The following 6 crystals that contain selenium are shown with effective hole mass and band gap. The calculations used PBEsol+D3(BJ) and were run in SIESTA. The geometries come from an earlier relaxation with PBE. The mean atomic mass is not a calculated result. It follows from the formula.

| crystal | hole mass (mₑ) | mean atomic mass (u) | band gap (eV) |
|---|---|---|---|
| Mg4ZnHg3Te6Se2 (Cm) | 0.217 | 105 | 0.8 |
| Mg2ZnHgTe3Se (Aem2) | 0.238 | 97 | 1.0 |
| Mg4Zn3HgTe6Se2 (Cm) | 0.593 | 89 | 1.2 |
| KInSe2 (I-42d) | 0.619 | 78 | 1.4 |
| AlAgSeS (Cc) | 0.498 | 61 | 1.5 |
| Zn5CdSeS5 (P3m1) | 0.428 | 57 | 1.3 |

The band gap and the effective hole mass tend to go together. A larger band gap usually comes with a larger effective hole mass. Not every pair fits. For AlAgSeS the band gap is 1.5 eV, for Mg4Zn3HgTe6Se2 it is 1.2 eV, so AlAgSeS has the larger band gap. Its effective hole mass, 0.498 mₑ, is still smaller than that of Mg4Zn3HgTe6Se2, 0.593 mₑ. Crystals that contain tellurium, 3 of them, have a mean effective hole mass of 0.349 mₑ. The remaining ones have a mean of 0.515 mₑ.